**Crystals of space group P4/mmm that contain oxygen: lattice parameter a, minimum optical phonon frequency and density**

The table lists lattice parameter a, minimum optical phonon frequency and density for 7 crystals of space group P4/mmm that contain oxygen, calculated with vdW-DF-cx in SIESTA 5.4.2.

```
crystal   a (Å)  min. optical phonon at Γ (cm⁻¹)  density (g/cm³)
MgZnO2    3.025                           176.96            5.172
MgCuO2    3.772                          -198.01            4.878
CaCoO2    3.778                           209.19            4.838
CaCuO2    3.858                           115.59            4.821
TiPbSeO2  3.998                          -379.55            7.420
KLaSn2O6  4.086                            55.89            6.132
CaCdO2    4.269                          -255.76            5.358
```

CaCoO2 has the highest minimum optical phonon frequency, at 209.19 cm⁻¹. TiPbSeO2 has the lowest, at -379.55 cm⁻¹. Where the minimum optical phonon frequency is higher, the density is usually lower. Compared with MgCuO2, MgZnO2 has a higher minimum optical phonon frequency (176.96 cm⁻¹ against -198.01 cm⁻¹) but a higher density (5.172 g/cm³ against 4.878 g/cm³), contrary to the tendency. In the phonon table, negative frequencies stand for imaginary ones. An imaginary frequency means that the structure is not stable in this form.